### Films with (001) faces: calculated surface energy and mean nearest-neighbour distance

The following table reports calculated surface energy and mean nearest-neighbour distance for 18 films with (001) faces, obtained with PET-OMat-S in UPET.

| crystal | crystal structure | film | surface energy (J/m²) | mean nearest-neighbour distance (Å) |
|---|---|---|---|---|
| Zr2Hf3(001) | C2/m | 21.7 Å | 1.84 | 3.0967 |
| CuAgSn(001) | I4/mmm | 18.9 Å | 0.46 | 2.7423 |
| TaAl12(001) | Im-3 | 11.5 Å | 1.11 | 2.7393 |
| PdTe2(001) | Pa-3 | 13.3 Å | 0.22 | 2.7340 |
| WMo(001) | Imma | 13.3 Å | 3.00 | 2.6918 |
| RhRu2(001) | Cmcm | 8.5 Å | 2.49 | 2.5889 |
| Ni(001) | fcc | 10.6 Å | 2.44 | 2.4526 |
| RuSi(001) | P2_13 | 11.7 Å | 2.09 | 2.4150 |
| OsSbS(001) | P2_1/c | 11.6 Å | 1.18 | 2.4020 |
| NiSi(001) | P2_13 | 6.8 Å | 0.89 | 2.3213 |
| ZrC(001) | rock salt | 14.1 Å | 1.56 | 2.3123 |
| CoSi(001) | P2_13 | 6.6 Å | 1.91 | 2.2985 |
| ScN(001) | rock salt | 13.4 Å | 1.16 | 2.2109 |
| HfTa2C3(001) | Immm | 9.6 Å | 3.35 | 2.2023 |
| TaSeN(001) | P2_1/c | 11.2 Å | 0.91 | 2.1833 |
| HfNb2CN2(001) | Immm | 9.4 Å | 1.80 | 2.1671 |
| WPbO4(001) | I4_1/a | 9.2 Å | 0.25 | 1.9511 |
| VO2(001) | P4_2/mnm | 4.3 Å | 1.67 | 1.8239 |

Of all entries, the surface energy is highest for HfTa2C3(001), at 3.35 J/m², and lowest for PdTe2(001), at 0.22 J/m². Within this set, the surface energy and the mean nearest-neighbour distance show no clear relation to each other. For the 3 crystals that contain hafnium, we obtain a mean surface energy of 2.33 J/m², while the rest average 1.42 J/m².